With PBE in VASP, the band gap, density and volume per atom were calculated for 8 crystals of space group P1. The results are listed in the table. The mean atomic mass is not a result of the calculations. It follows from the formula. It cannot be concluded from calculations of this kind that every crystal listed can be made. Some of them exist only on paper.

| crystal | mean atomic mass (u) | band gap (eV) | density (g/cm³) | volume per atom (Å³) |
|---|---|---|---|---|
| Al3Ga5O12 | 31.1 | 2.96 | 5.5 | 9.33 |
| Na7LiB4O10 | 16.9 | 3.67 | 2.4 | 11.57 |
| Al2GaInN4 | 36.8 | 1.79 | 5.0 | 12.11 |
| ZnCuPd2Ir4B4 | 96.2 | 0.00 | 12.9 | 12.42 |
| MgMo2P2O10 | 29.2 | 0.28 | 3.8 | 12.70 |
| Ta6NbSbN8O8 | 64.2 | 2.02 | 7.7 | 13.81 |
| CoCuAs2P2 | 55.7 | 0.00 | 5.7 | 16.15 |
| HfSnTeSe2S | 102.5 | 0.68 | 4.7 | 35.83 |

The volume per atom ranges from 9.33 Å³ for Al3Ga5O12 to 35.83 Å³ for HfSnTeSe2S. Crystals with a larger volume per atom mostly have a higher mean atomic mass as well. This is a tendency, not a strict rule. Against this tendency, the mean atomic mass of MgMo2P2O10 (29.2 u) is lower than that of Al2GaInN4 (36.8 u), although MgMo2P2O10 has a larger volume per atom (12.70 Å³ against 12.11 Å³). Of these crystals, 4 contain oxygen. Their mean volume per atom is 11.85 Å³. For the others, it is 19.13 Å³.